The surface energy, electron affinity and band gap of films that contain oxygen

We calculated the surface energy, electron affinity and band gap of 11 films that contain oxygen. The calculations used r2SCAN and were run in VASP.

```
crystal        crystal structure    film  surface energy (J/m²)  electron affinity (eV)  band gap (eV)
Li2GeO3(100)              Cmc2_1   4.8 Å                  0.686                   1.916            4.4
LiBO2(010)                P2_1/c   4.4 Å                  1.088                   1.688            6.1
LaBiTe2O(110)             P4/nmm   8.5 Å                  0.431                   3.966            0.6
KIO3(11-20)                  R3m  12.3 Å                  0.178                   2.741            3.5
AgReO4(001)               I4_1/a   5.8 Å                  0.268                   5.089            2.2
ZrO2(101)               P4_2/nmc   8.8 Å                  1.240                   2.881            4.2
GaInO3(11-20)                R3c  10.5 Å                  1.421                   5.293            1.9
SrBiClO2(100)               Cmcm   8.5 Å                  1.022                   3.943            2.0
NaLaO2(11-20)               R-3m   5.4 Å                  1.273                   1.194            2.3
Li2SO4(001)               P2_1/c   7.9 Å                  0.318                   0.676            6.6
La2O3(0001)                P-3m1   6.0 Å                  0.801                   1.393            4.4
```

In general, a larger electron affinity goes with a smaller band gap. An exception to the trend: Li2GeO3(100) has a larger electron affinity than NaLaO2(11-20) (1.916 eV against 1.194 eV), but a larger band gap (4.4 eV against 2.3 eV). The 3 crystals that contain lithium have a mean band gap of 5.7 eV. The others have a mean of 2.6 eV.